**Poisson's ratio, bulk modulus and Grüneisen parameter for a set of crystals of space group Cm**

We calculated the Poisson's ratio, bulk modulus and Grüneisen parameter for 15 crystals of space group Cm and collected the results in the table below. The method was PET-OMAD-S, and the program was UPET 0.3.1.

```
crystal,Poisson's ratio,bulk modulus (GPa),Grüneisen parameter at 300 K
MgCd3Te4,0.3553,38.55,0.413
Al3SbAsP,0.2794,64.77,0.421
MgCdTe2,0.3561,37.39,0.430
Cd2TeSe,0.3613,44.95,0.440
ZnCd3Se4,0.3588,53.04,0.448
MgZnO2,0.3559,128.64,0.484
MgZnSe2,0.3450,53.30,0.490
In3SbAsP,0.2999,52.23,0.554
Ga3SbAsP,0.2460,61.43,0.654
B3SbAsP,0.2067,134.57,0.663
MgZn3Se4,0.3272,56.61,0.724
B4P3N,0.1951,189.13,0.937
B2PN,0.1834,222.36,1.007
Ba2Mg4Sb3As,0.2339,38.80,1.258
Ca2Mg3CdSb4,0.2442,40.97,1.406
```

Of all the crystals, Ca2Mg3CdSb4 had the largest Grüneisen parameter (1.406), while MgCd3Te4 had the smallest (0.413). When we sorted the crystals by Grüneisen parameter, the Poisson's ratio mostly went the other way: where the Grüneisen parameter was larger, the Poisson's ratio was usually lower. Not all crystals followed this. Compared with Al3SbAsP, MgZnO2 had a larger Grüneisen parameter, 0.484 against 0.421, and still a higher Poisson's ratio, 0.3559 against 0.2794.

A calculation of this kind could not tell us whether all of these crystals can be made. Several of them exist only on paper.